Point defects in crystals that contain aluminium: calculated maximum atomic spin moment, distance to the site's neighbours and maximum gap near the Fermi level

We report the maximum atomic spin moment, distance to the site's neighbours and maximum gap near the Fermi level of 7 point defects in crystals that contain aluminium, calculated at the PBEsol level with the unnamed plane-wave code.

| crystal | crystal structure | defect | max. spin moment of an atom (μB) | mean distance to neighbours (Å) | max. gap near the Fermi level (eV) |
|---|---|---|---|---|---|
| AlBN2 | Pmc2_1 | Pb-doped, cell of 32 atoms | 0.17 | 2.18 | 1.904 |
| LaAlO3 | R-3c | 12.5% Pb | 0.21 | 2.20 | 2.395 |
| AlGaO3 | R32 | Hg-doped, cell of 40 atoms | 0.18 | 2.22 | 2.666 |
| AlN | zinc blende | Mn-doped, cell of 54 atoms | 3.09 | 1.95 | 1.003 |
| AlGa2InO6 | R3 | Hg-doped, cell of 40 atoms | 0.19 | 2.23 | 1.508 |
| AlGa3O6 | Cm | 8.33% N | 0.44 | 2.00 | 2.142 |
| Al2CuAsSe2 | I-4m2 | Bi-doped, cell of 30 atoms | 0.16 | 2.65 | 0.261 |

Of the crystals considered, Bi-doped Al2CuAsSe2 has the largest distance to the site's neighbours, at 2.65 Å, whereas Mn-doped AlN has the smallest, at 1.95 Å. The distance to the site's neighbours and the maximum atomic spin moment broadly move in opposite directions: where the former is larger, the latter is usually smaller. One exception is Hg-doped AlGa2InO6 relative to Pb-doped AlBN2. The distance to the site's neighbours is 2.23 Å for Hg-doped AlGa2InO6 and 2.18 Å for Pb-doped AlBN2, but the maximum atomic spin moment of Hg-doped AlGa2InO6, 0.19 μB, is larger than the 0.17 μB of Pb-doped AlBN2.